Calculations with LDA in CP2K 2026.2 give the ionisation energy and minimum direct gap listed below for 10 films that contain phosphorus. Prior to the calculations, each crystal structure had been relaxed with PBEsol.

```
crystal           crystal structure                    film  ionisation energy (eV)  minimum direct gap (eV)
Al5As4P(100)                    I-4                   8.9 Å                    4.88                     0.61
NaLaCd4P4(100)                 P2/m                  21.0 Å                    4.53                     0.73
InBP2(11-20)                    R3m                   7.3 Å                    5.21                     0.74
GaIn2As2P(11-20)               P3m1                   8.3 Å                    5.13                     1.03
Al2PN(11-20)                   P3m1                   8.6 Å                    5.14                     1.04
Ga3In2As3P2(010)               Imm2                   4.1 Å                    5.07                     1.08
MgSiP2(110)                   I-42d                  16.2 Å                    5.68                     1.15
Al7As5P2(110)                     –  14 Å, P at the surface                    5.54                     1.30
Al5InAs3P3(010)                  Cm                  12.0 Å                    5.47                     1.50
B4PN3(010)                       Cm                   6.8 Å                    5.93                     2.55
```

The minimum direct gap broadly follows the ionisation energy: where the ionisation energy is higher, the minimum direct gap is mostly larger too. One exception concerns InBP2(11-20) and Ga3In2As3P2(010). The ionisation energy is higher for InBP2(11-20) (5.21 eV) than for Ga3In2As3P2(010) (5.07 eV), while the minimum direct gap of InBP2(11-20), at 0.74 eV, is smaller than that of Ga3In2As3P2(010), at 1.08 eV. A further exception is MgSiP2(110). Its ionisation energy of 5.68 eV is higher than the 5.47 eV of Al5InAs3P3(010), yet its minimum direct gap, 1.15 eV, is smaller than that of Al5InAs3P3(010) (1.50 eV). Of all crystals listed, B4PN3(010) has the highest ionisation energy (5.93 eV), while NaLaCd4P4(100) has the lowest (4.53 eV).